Table of density of states near the Fermi level and Fermi velocity for elemental crystals

The following table holds the density of states near the Fermi level and Fermi velocity of 16 elemental crystals. The values come from calculations in FLEUR with LDA (VWN). Structural relaxation was done in advance, with r2SCAN.

| crystal | structure | DOS within 0.2 eV of the Fermi level (states/eV per atom) | mean Fermi velocity (×10⁵ m/s) |
|---|---|---|---|
| Ag | P6_3/mmc | 0.3 | 13.5 |
| Cu | fcc | 0.3 | 10.9 |
| Al | fcc | 0.4 | 15.0 |
| Al | hcp | 0.4 | 14.7 |
| Sn | I4_1/amd | 0.5 | 12.5 |
| Sb | Pm-3m | 0.5 | 15.7 |
| Bi | Pm-3m | 0.6 | 16.6 |
| Cr | bcc | 0.7 | 5.4 |
| Ru | Fmm2 | 0.8 | 5.8 |
| Ru | R-3m | 0.9 | 5.4 |
| Zr | P6/mmm | 1.0 | 3.2 |
| Nb | Fddd | 1.1 | 5.6 |
| Ta | bcc | 1.4 | 5.9 |
| Nb | bcc | 1.6 | 5.5 |
| Zr | bcc | 1.8 | 4.0 |
| Pd | hcp | 2.5 | 2.5 |

In most cases, a higher density of states near the Fermi level goes with a lower Fermi velocity. The tendency does not hold for Bi compared with Cu. Although the density of states near the Fermi level of Bi is higher, at 0.6 states/eV per atom against 0.3 states/eV per atom, its Fermi velocity of 16.6 ×10⁵ m/s is higher than the 10.9 ×10⁵ m/s of Cu.